**Crystals of space group Pm and their calculated density, Young's modulus and maximum zone-centre phonon frequency without LO shift**

We calculate the density, Young's modulus and maximum zone-centre phonon frequency without LO shift of 10 crystals of space group Pm with PET-OMat-S, using UPET 0.3.1, and collect the values in the table below. The mean atomic mass in the table is not a result of the calculations but follows from the formula.

| crystal | mean atomic mass (u) | density (g/cm³) | Young's modulus (GPa) | max. phonon at Γ, no LO shift (cm⁻¹) |
|---|---|---|---|---|
| Hf2GeN4 | 69.38 | 7.613 | 102 | 853.61 |
| AlGa5N6 | 38.30 | 5.501 | 270 | 710.20 |
| Nb3Co3Si2GeSn | 70.30 | 7.407 | 144 | 480.91 |
| Ti2TaNiSi4 | 55.96 | 6.486 | 178 | 455.09 |
| Ga2In2As3N | 75.98 | 5.515 | 80 | 452.92 |
| CoPtIr2Si4 | 93.85 | 11.027 | 227 | 449.40 |
| Hf2PtWSi4 | 106.03 | 10.810 | 158 | 405.61 |
| Mg2Hg3Pt3 | 154.45 | 13.216 | 44 | 297.90 |
| Zn2Hg2TeSeS2 | 100.33 | 6.242 | 50 | 281.03 |
| Fe3Ni5PdPt3 | 96.06 | 12.434 | 208 | 243.24 |

The maximum zone-centre phonon frequency without LO shift ranges from 243.24 cm⁻¹ for Fe3Ni5PdPt3 to 853.61 cm⁻¹ for Hf2GeN4. Crystals with a higher maximum zone-centre phonon frequency without LO shift tend to have a lower mean atomic mass, though the relation is not strict.

Compared with Fe3Ni5PdPt3, Hf2PtWSi4 has a higher maximum zone-centre phonon frequency without LO shift, 405.61 cm⁻¹ against 243.24 cm⁻¹, but a mean atomic mass that is higher, 106.03 u against 96.06 u. Splitting the table, we find a mean maximum zone-centre phonon frequency without LO shift of 672.24 cm⁻¹ for the 3 crystals that contain nitrogen and of 373.31 cm⁻¹ for the rest.